**The maximum atomic spin moment and gap between filled and empty levels of point defects in crystals that contain oxygen**

Calculations with vdW-DF-cx in SIESTA supplied the maximum atomic spin moment and gap between filled and empty levels for the 15 point defects in crystals that contain oxygen listed here. Relaxation of the crystal structures preceded these calculations and was carried out with r2SCAN.

```
crystal    crystal structure                                      defect  max. spin moment of an atom (μB)  gap between filled and empty levels (eV)
Li3BiO4                 P2/c  Li vacancy (site 2 of 3), cell of 31 atoms                             0.177                                      0.00
LaAlO3                  R-3c                                    7.14% Pb                             0.275                                      0.27
ZrO2                P4_2/nmc                  Ta-doped, cell of 24 atoms                             0.569                                      0.00
PbO2                    Pa-3                  Al-doped, cell of 48 atoms                             0.447                                      0.00
SrTiO3                I4/mcm                   N-doped, cell of 40 atoms                             0.479                                      0.00
Sc2Si2O7                C2/m                  Pb-doped, cell of 33 atoms                             0.253                                      0.22
YScSi2O7                  C2                  Al-doped, cell of 33 atoms                             0.478                                      0.11
LiNbO3                   R-3                   P-doped, cell of 40 atoms                             0.603                                      0.63
LaVO4               I4_1/amd                  Ti-doped, cell of 36 atoms                             0.160                                      0.00
SnSiO4                  P2_1                  Bi-doped, cell of 24 atoms                             0.221                                      0.19
CaH2CClO3               C2/m                  La-doped, cell of 32 atoms                             0.212                                      0.18
LaYAl2O6                Imm2                Al vacancy, cell of 39 atoms                             0.424                                      0.00
Nb2O5                   C2/m                                    12.5% Ru                             1.633                                      0.06
La2Si2O7              P2_1/m                                      25% Bi                             0.273                                      0.21
LiLa2FeO6                R-3                  Rh-doped, cell of 40 atoms                             2.240                                      0.00
```

Knowing the maximum atomic spin moment of one of these crystals says little about its gap between filled and empty levels.